I ran PBEsol calculations in VASP for 11 films with (101) faces, and the table gives the electron affinity and minimum direct gap that came out of them.

| crystal | crystal structure | film | electron affinity (eV) | minimum direct gap (eV) |
|---|---|---|---|---|
| SrCaF4(101) | P4/mmm | 12.9 Å | 1.27 | 6.518 |
| LaNbO4(101) | I4_1/a | 14.6 Å | 1.29 | 4.109 |
| Ba3Sc2O6(101) | I4/mmm | 4.0 Å | 1.46 | 2.963 |
| LiMgN(101) | P4_2/mmc | 11.5 Å | 2.00 | 1.260 |
| Li3Mg4CuN4(101) | – | 12 Å, Cu at the surface | 2.33 | 1.141 |
| Bi2SO2(101) | I4/mmm | 10.9 Å | 3.14 | 1.641 |
| Bi2TeO2(101) | I4/mmm | 11.4 Å | 3.39 | 0.682 |
| BiAsTeO2(101) | – | 8 Å, As at the surface | 4.59 | 0.846 |
| PtS(101) | P4_2/mmc | 18.1 Å | 4.96 | 0.446 |
| TiO2(101) | I4_1/amd | 10.5 Å | 5.04 | 2.964 |
| Cu2SiO4(101) | I-42m | 3.9 Å | 6.93 | 0.309 |

Crystals with a larger electron affinity mostly have a smaller minimum direct gap. TiO2(101) and Li3Mg4CuN4(101) go against this: with 5.04 eV against 2.33 eV, TiO2(101) has the larger electron affinity, while its minimum direct gap (2.964 eV) is larger than that of Li3Mg4CuN4(101) (1.141 eV). A similar electron affinity does not guarantee a similar minimum direct gap. PtS(101) has 4.96 eV and TiO2(101) has 5.04 eV, but their minimum direct gaps are 0.446 eV and 2.964 eV. Of all the crystals here, Cu2SiO4(101) has the largest electron affinity (6.93 eV), while SrCaF4(101) has the smallest (1.27 eV).